## Point defects in crystals that contain aluminium: density of states near the Fermi level and maximum shift of a host atom from calculation

Using PBE as implemented in VASP, we computed the density of states near the Fermi level and maximum shift of a host atom of 7 point defects in crystals that contain aluminium, and the table shows them side by side.

| crystal | crystal structure | defect | DOS within 0.4 eV of the Fermi level (states/eV per atom) | max. shift of a host atom (Å) |
|---|---|---|---|---|
| AlInSbN | R3m | Al interstitial, cell of 29 atoms | 0.22 | 1.66 |
| Al3PN2 | P3m1 | Al vacancy (site 3 of 6), cell of 35 atoms | 0.17 | 0.47 |
| AlNiCu | Imm2 | Al-on-Cu antisite, cell of 27 atoms | 0.43 | 0.17 |
| AlAg3 | Cu3Au type | Al-on-Ag antisite, cell of 32 atoms | 0.31 | 0.06 |
| AlInBAs3 | P3m1 | As-on-In antisite, cell of 24 atoms | 0.14 | 0.05 |
| TaAl10W | P312 | Ta-on-Al antisite (site 2 of 5), cell of 36 atoms | 0.26 | 0.05 |
| Al2CuRh | P4/mmm | Rh-on-Cu antisite, cell of 32 atoms | 0.34 | 0.01 |

In this table, density of states near the Fermi level and maximum shift of a host atom show no clear relation. No other crystal in the table reaches the maximum shift of a host atom of the Al interstitial in AlInSbN, 1.66 Å, and none falls below that of the Rh-on-Cu antisite in Al2CuRh, 0.01 Å.